Calculated formation energy and band gap of 11 crystals that contain phosphorus are given below. Method: r2SCAN. Program: GPAW. The column of mean atomic mass follows directly from each formula.

| crystal | structure | mean atomic mass (u) | formation energy (eV/atom) | band gap (eV) |
|---|---|---|---|---|
| CaZn2P2 | P-3m1 | 46.6 | -0.8484 | 1.13 |
| AlPO4 | P6_422 | 20.3 | -2.7709 | 6.29 |
| Hf5PCN3 | Cm | 97.7 | -1.4782 | 0.00 |
| Al4SbAs2P | Amm2 | 51.3 | -0.5249 | 1.10 |
| In2AsP | R-3m | 83.9 | -0.1350 | 0.00 |
| ZnCdGe2P4 | I-4 | 55.9 | -0.2229 | 1.34 |
| Hg2GeSnBi3P | P1 | 156.3 | 0.1165 | 0.00 |
| TaRe2WP4 | Amm2 | 107.6 | -0.4350 | 0.00 |
| InBP2 | P-4m2 | 46.9 | -0.0295 | 0.48 |
| Pd2Sb2PI | P2_1 | 102.4 | -0.2155 | 0.00 |
| Al4SbAs2P | P3m1 | 51.3 | -0.5211 | 0.93 |

- Of the crystals listed, 3 contain aluminium. Their mean band gap is 2.77 eV, against 0.37 eV for the others.
- Crystals with a larger band gap mostly have a lower mean atomic mass.
- The tendency does not hold for ZnCdGe2P4 and InBP2. Although the band gap of ZnCdGe2P4 (1.34 eV) is larger than that of InBP2 (0.48 eV), its mean atomic mass (55.9 u) is higher than that of InBP2 (46.9 u).